## Crystals of space group P3m1 that contain nitrogen: effective hole mass, effective electron mass, lattice parameter a and band gap

For 8 crystals of space group P3m1 that contain nitrogen, the table lists effective hole mass, effective electron mass, lattice parameter a and band gap as calculated at the LDA level in Quantum ESPRESSO.

| crystal | hole mass (mₑ) | electron mass (mₑ) | a (Å) | band gap (eV) |
|---|---|---|---|---|
| InB2PN2 | 0.4 | 0.3 | 3.0919 | 0.49 |
| BeCdNCl | 0.5 | 0.2 | 3.5392 | 0.50 |
| InB2N3 | 0.6 | 0.3 | 2.8350 | 0.55 |
| GaB2PN2 | 0.4 | 0.4 | 2.9762 | 0.58 |
| InBN2 | 0.4 | 0.2 | 3.0053 | 0.90 |
| Y2AsN | 1.3 | 0.3 | 3.9817 | 1.10 |
| Al4GaInN6 | 0.8 | 0.3 | 3.1604 | 1.55 |
| YAlN2 | 1.7 | 0.3 | 3.4331 | 1.88 |

The band gap is largest for YAlN2 and smallest for InB2PN2. On the whole, the band gap rises with the effective hole mass, though not for every pair. BeCdNCl and GaB2PN2 go against this: BeCdNCl has the larger effective hole mass of the two (0.5 mₑ against 0.4 mₑ), yet its band gap is smaller (0.50 eV against 0.58 eV). Averaged over the 4 crystals that contain boron, the band gap is 0.63 eV. For the rest it is 1.26 eV.